## Crystals of space group P-62m that contain oxygen: density and lattice parameter a

The density and lattice parameter a given here for 7 crystals of space group P-62m that contain oxygen are computed values. They come from WC calculations carried out with SIESTA. The column for mean atomic mass needs no calculation. The formula of each crystal determines it.

<table>
<tr><th>crystal</th><th>mean atomic mass (u)</th><th>density (g/cm³)</th><th>a (Å)</th></tr>
<tr><td>Sc3TiO6</td><td>27.87</td><td>3.3</td><td>6.3039</td></tr>
<tr><td>Y3TiO6</td><td>41.06</td><td>4.0</td><td>6.7903</td></tr>
<tr><td>RbO</td><td>50.73</td><td>4.1</td><td>7.3455</td></tr>
<tr><td>Ba2H3NO6</td><td>32.31</td><td>4.2</td><td>6.8677</td></tr>
<tr><td>La3TiO6</td><td>56.06</td><td>4.6</td><td>7.2705</td></tr>
<tr><td>La6TiVO12</td><td>56.21</td><td>4.6</td><td>7.2363</td></tr>
<tr><td>TiO</td><td>31.93</td><td>5.2</td><td>4.9730</td></tr>
</table>

Of all crystals listed, RbO has the largest lattice parameter a (7.3455 Å). TiO has the smallest lattice parameter a (4.9730 Å). There is a tendency for lattice parameter a and mean atomic mass to move in the same direction. Crystals with a larger lattice parameter a mostly show a higher mean atomic mass. The trend does not hold for RbO and La6TiVO12. RbO has a larger lattice parameter a than La6TiVO12 (7.3455 Å and 7.2363 Å). Its mean atomic mass of 50.73 u is still lower than the 56.21 u of La6TiVO12. The lattice parameter a grows steadily along Sc3TiO6 6.3039 Å, Y3TiO6 6.7903 Å, La3TiO6 7.2705 Å. Only one element changes, moving down a single group.